# Band gap and effective electron mass computed for a set of crystals of four elements

We ran PBEsol calculations in VASP on 6 crystals of four elements and collected their band gap and effective electron mass in the table below. Unlike the other columns, the mean atomic mass is simply worked out from the formula.

```
crystal,structure,band gap (eV),mean atomic mass (u),electron mass (mₑ)
GaIn3Cu4O8,C2/m,0.4,49.77,0.473
MgZn3Hg2Te6,Cm,0.4,115.60,0.053
TaGaPb2N4,P4mm,0.5,90.14,0.195
Zr2AuIrSn2,R3m,1.2,134.84,0.602
YInCu2O4,C2/m,1.2,49.35,0.522
Ba2SrTi3O9,Cmmm,1.8,43.32,0.557
```

On the whole, the effective electron mass goes up as the band gap goes up. Expect some exceptions. An exception to watch for is TaGaPb2N4. Its band gap of 0.5 eV is above the 0.4 eV of GaIn3Cu4O8, and still its effective electron mass (0.195 mₑ) is smaller than that of GaIn3Cu4O8 (0.473 mₑ).